Films with (11-20) faces compared by surface energy and mean nearest-neighbour distance

For 15 films with (11-20) faces we calculated the surface energy and mean nearest-neighbour distance with PET-OMAD-S, running UPET, and the results are summarised below.

| crystal | crystal structure | film | surface energy (J/m²) | mean nearest-neighbour distance (Å) |
|---|---|---|---|---|
| Cd2TeSe(11-20) | P3m1 | 8.9 Å | 0.23 | 2.638 |
| Na4TlBrCl4(11-20) | R-3m | 8.1 Å | 0.28 | 2.751 |
| CaMgTe2(11-20) | P3m1 | 9.5 Å | 0.29 | 2.809 |
| InSb(11-20) | wurtzite | 9.2 Å | 0.38 | 2.804 |
| Sn3TeSe2(11-20) | P-3m1 | 6.5 Å | 0.55 | 2.897 |
| GaAlSb2(11-20) | R3m | 6.6 Å | 0.57 | 2.645 |
| PdS(11-20) | NiAs type | 10.8 Å | 0.59 | 2.426 |
| GaAs(11-20) | wurtzite | 6.0 Å | 0.60 | 2.433 |
| GeSnPbC(11-20) | R3m | 8.1 Å | 0.67 | 2.300 |
| AlGa2As2P(11-20) | P3m1 | 5.9 Å | 0.78 | 2.390 |
| ScAuSi(11-20) | P-6m2 | 6.3 Å | 1.54 | 2.576 |
| TiAl(11-20) | WC type | 7.1 Å | 1.70 | 2.730 |
| Zr2Hf2CN3(11-20) | R3m | 6.4 Å | 3.02 | 2.123 |
| TaN(11-20) | WC type | 7.4 Å | 3.07 | 2.124 |
| IrRu(11-20) | WC type | 5.5 Å | 3.57 | 2.545 |

IrRu(11-20) has the highest surface energy in the table (3.57 J/m²), and Cd2TeSe(11-20) the lowest surface energy (0.23 J/m²). On the whole, the mean nearest-neighbour distance is smaller where the surface energy is higher.

One exception is TiAl(11-20), whose surface energy of 1.70 J/m² is higher than the 0.59 J/m² of PdS(11-20), whilst its mean nearest-neighbour distance, 2.730 Å, is larger than 2.426 Å. Splitting the table, the 3 crystals that contain tellurium give a mean surface energy of 0.36 J/m², the remainder 1.40 J/m².